Formation energy, maximum zone-centre phonon frequency without LO shift, refractive index and lattice parameter c of crystals with the rutile structure: calculated values

Listed below are 6 crystals with the rutile structure with their formation energy, maximum zone-centre phonon frequency without LO shift, refractive index and lattice parameter c, calculated in VASP at the PBE level.

| crystal | formation energy (eV/atom) | max. phonon at Γ, no LO shift (cm⁻¹) | long-wavelength refractive index | c (Å) |
|---|---|---|---|---|
| MgF2 | −3.55 | 493.55 | 1.40 | 3.08 |
| BeF2 | −2.95 | 722.54 | 1.51 | 2.54 |
| SiO2 | −2.62 | 905.26 | 1.86 | 2.69 |
| MgH2 | −0.18 | 1475.77 | 1.98 | 3.01 |
| HfO2 | −3.55 | 777.46 | 2.16 | 3.22 |
| TiO2 | −3.04 | 769.51 | 2.81 | 2.97 |

Crystals with a higher maximum zone-centre phonon frequency without LO shift tend to have a higher formation energy. Compared with BeF2, HfO2 has a higher maximum zone-centre phonon frequency without LO shift (777.46 cm⁻¹ against 722.54 cm⁻¹) but a formation energy that is lower (−3.55 eV/atom against −2.95 eV/atom). This pair runs against the tendency.